The table collects calculated distance to the site's neighbours, substitution energy, maximum gap near the Fermi level and change in volume per atom for 17 selenium-doped crystals. The method was r2SCAN, and the unnamed program.

```
crystal     crystal structure                      defect  mean distance to neighbours (Å)  substitution energy (eV)  max. gap near the Fermi level (eV)  change in volume (%)
Ge3N4                  P6_3/m  Se-doped, cell of 42 atoms                           1.9858                      5.65                               1.558                   0.7
ZnAl2O4                spinel  Se-doped, cell of 56 atoms                           2.1641                     10.89                               2.711                   2.1
SrSiO3       cubic perovskite  Se-doped, cell of 40 atoms                           2.3582                      7.15                               2.862                  11.0
Sr3Si2Sb4                C2/c  Se-doped, cell of 36 atoms                           2.4090                     −1.04                               0.762                  −1.4
Al3GaIn2N6               P3m1  Se-doped, cell of 36 atoms                           2.4769                      2.34                               1.312                   5.2
Cu2HgSiTe4              I-42m  Se-doped, cell of 32 atoms                           2.5103                     −0.29                               0.240                  −1.3
AlGa2AsP2                P3m1  Se-doped, cell of 24 atoms                           2.5308                      0.66                               1.603                   0.8
YSc2InN4                I-4m2  Se-doped, cell of 32 atoms                           2.5473                      3.04                               0.992                   4.8
Ag3AsS4                Pmn2_1  Se-doped, cell of 32 atoms                           2.5960                      0.16                               0.798                   0.3
MgTe                      R3m  Se-doped, cell of 42 atoms                           2.6208                     −0.70                               3.082                  −1.2
Ge                   P4_32_12  Se-doped, cell of 48 atoms                           2.6305                      1.02                               0.495                   0.9
ZnS                       R3m  Se-doped, cell of 30 atoms                           2.6374                      3.98                               1.559                   2.4
CdHgS2                 Pna2_1  Se-doped, cell of 32 atoms                           2.6501                      0.07                               0.679                   0.8
InAs              zinc blende  Se-doped, cell of 32 atoms                           2.6928                      3.23                               0.561                   0.9
ScIn3S6                    R3  Se-doped, cell of 30 atoms                           2.7165                      0.32                               1.793                   0.7
LaY4N5                   R-3m  Se-doped, cell of 30 atoms                           2.7181                      0.56                               0.600                   3.7
Pb3TeS2                 P-3m1  Se-doped, cell of 24 atoms                           3.1283                     −0.36                               0.556                  −1.3
```

Looking down the column for substitution energy, we find the highest value for Se-doped ZnAl2O4 (10.89 eV) and the lowest for Se-doped Sr3Si2Sb4 (−1.04 eV). By and large, substitution energy and change in volume per atom rise together in this table, with a higher substitution energy usually meaning a larger change in volume per atom. An exception is Se-doped Ge3N4: its substitution energy is higher than that of Se-doped LaY4N5 (5.65 eV against 0.56 eV), yet its change in volume per atom is smaller (0.7 % against 3.7 %).